# Calculated longitudinal speed of sound, Debye temperature and formation energy for crystals of three elements

Listed are 10 crystals of three elements with their longitudinal speed of sound, Debye temperature and formation energy, as calculated in VASP with PBEsol.

| crystal | longitudinal speed of sound (km/s) | elastic Debye temperature (K) | formation energy (eV/atom) |
|---|---|---|---|
| LuAl3O6 (R3) | 7.51 | 655.82 | −3.252 |
| RbMnF3 (cubic perovskite) | 5.05 | 360.44 | −2.548 |
| Cd2Sb2O7 (Fd-3m) | 6.37 | 500.09 | −1.440 |
| LaNiSb (half-Heusler) | 4.34 | 271.40 | −0.875 |
| Lu2ZrB6 (R-3m) | 7.42 | 720.56 | −0.855 |
| TiNbRu2 (Heusler) | 5.97 | 376.84 | −0.461 |
| LiGa2Ni (Heusler) | 5.04 | 400.67 | −0.416 |
| ZnCdSe4 (P2_1/c) | 3.94 | 235.27 | −0.325 |
| GaSb2P3 (Imm2) | 3.55 | 267.44 | 0.031 |
| GeSn2Pb (P-4m2) | 3.23 | 177.96 | 0.145 |

At the top of the range in formation energy stood GeSn2Pb with 0.145 eV/atom, and at the bottom LuAl3O6 with −3.252 eV/atom. On the whole, a higher longitudinal speed of sound went with a lower formation energy in this table. Against this tendency, Lu2ZrB6 had a higher longitudinal speed of sound than RbMnF3 (7.42 km/s and 5.05 km/s) but a higher formation energy (−0.855 eV/atom and −2.548 eV/atom). The tendency also failed for TiNbRu2 compared with LaNiSb: the longitudinal speed of sound was 5.97 km/s for TiNbRu2 and 4.34 km/s for LaNiSb, so TiNbRu2 had the higher longitudinal speed of sound, but the formation energy of TiNbRu2 (−0.461 eV/atom) was higher than that of LaNiSb (−0.875 eV/atom). LuAl3O6 and Lu2ZrB6 had nearly the same longitudinal speed of sound (7.51 km/s and 7.42 km/s) but clearly different formation energy: −3.252 eV/atom against −0.855 eV/atom.